**Mean nearest-neighbour distance, elastic constant C12, shear modulus and elastic constant C13 of crystals of space group P-3m1 that contain oxygen**

This table covers 13 crystals of space group P-3m1 that contain oxygen. Its columns give the mean nearest-neighbour distance, elastic constant C12, shear modulus and elastic constant C13. The numbers come from PET-OMat-S calculations run in UPET. Not every crystal here has been made. Some exist only on paper, and calculations of this kind cannot tell us which ones can be.

| crystal | mean nearest-neighbour distance (Å) | C12 (GPa) | shear modulus (GPa) | C13 (GPa) |
|---|---|---|---|---|
| Mn2CdSnO6 | 1.99 | 110.53 | 44.5 | 109.7 |
| Mg4ZnCdO6 | 2.16 | 91.09 | 74.2 | 75.3 |
| Ba3Mn4PbO12 | 2.12 | 70.67 | 64.8 | 45.2 |
| Zr4In2BO | 2.53 | 56.29 | 41.3 | 76.5 |
| W2MoO9 | 1.92 | 92.88 | 131.8 | 153.5 |
| Hf4In2BO | 2.50 | 65.48 | 52.3 | 80.3 |
| Ba2LaAl3O9 | 2.11 | 105.64 | 72.5 | 92.1 |
| ScTiAl2O6 | 1.92 | 145.43 | 100.2 | 131.8 |
| BaSnP2O8 | 1.70 | 76.16 | 35.0 | 30.7 |
| La2O3 | 2.44 | 118.04 | 36.2 | 78.8 |
| Ba3CaMn4O12 | 2.12 | 70.55 | 64.3 | 46.7 |
| CsMo2BiO8 | 1.95 | 22.89 | 10.5 | 11.2 |
| Ti2CdSiO6 | 1.97 | 146.03 | 38.3 | 112.5 |

Now compare the elastic constant C12 with the elastic constant C13. Crystals with a higher elastic constant C12 mostly have a higher elastic constant C13 as well. This is a tendency, not a strict rule. Here is one exception. The elastic constant C12 of BaSnP2O8 is 76.16 GPa, and that of Zr4In2BO is 56.29 GPa. So BaSnP2O8 has the higher elastic constant C12. But the elastic constant C13 of BaSnP2O8 is lower: 30.7 GPa, compared with 76.5 GPa for Zr4In2BO. Mg4ZnCdO6 and Hf4In2BO give a further exception. Look first at the elastic constant C12. Mg4ZnCdO6 has 91.09 GPa, and Hf4In2BO has 65.48 GPa. Now look at the elastic constant C13. Mg4ZnCdO6 has 75.3 GPa, and Hf4In2BO has 80.3 GPa. So the elastic constant C13 of Mg4ZnCdO6 is lower, even though its elastic constant C12 is higher.